Computed surface energy and band gap for a set of films with (001) faces that contain fluorine

The table below lists the surface energy and band gap of 12 films with (001) faces that contain fluorine, calculated with PBEsol in VASP.

| crystal | crystal structure | film | surface energy (J/m²) | band gap (eV) |
|---|---|---|---|---|
| NaMoF6(001) | Fm-3m | 12.5 Å | 0.08 | 0.0 |
| K2MgH2F2(001) | I4/mmm | 13.3 Å | 0.14 | 3.6 |
| RbF(001) | rock salt | 11.2 Å | 0.16 | 5.0 |
| Li2PtF6(001) | P4_2/mnm | 9.2 Å | 0.32 | 2.4 |
| PbF2(001) | P4_12_12 | 12.1 Å | 0.32 | 4.1 |
| SnF2(001) | P4_12_12 | 6.1 Å | 0.38 | 2.9 |
| RbLiF2(001) | C2/c | 7.7 Å | 0.40 | 5.2 |
| MnF2(001) | rutile | 6.6 Å | 0.55 | 1.6 |
| PdF2(001) | rutile | 3.5 Å | 0.56 | 0.0 |
| ZnF2(001) | rutile | 6.3 Å | 0.66 | 3.7 |
| MgF2(001) | rutile | 4.6 Å | 1.15 | 5.7 |
| ZrNF(001) | P2_1/c | 5.3 Å | 2.09 | 1.4 |

Within this set, the band gap offers no reliable guide to the surface energy.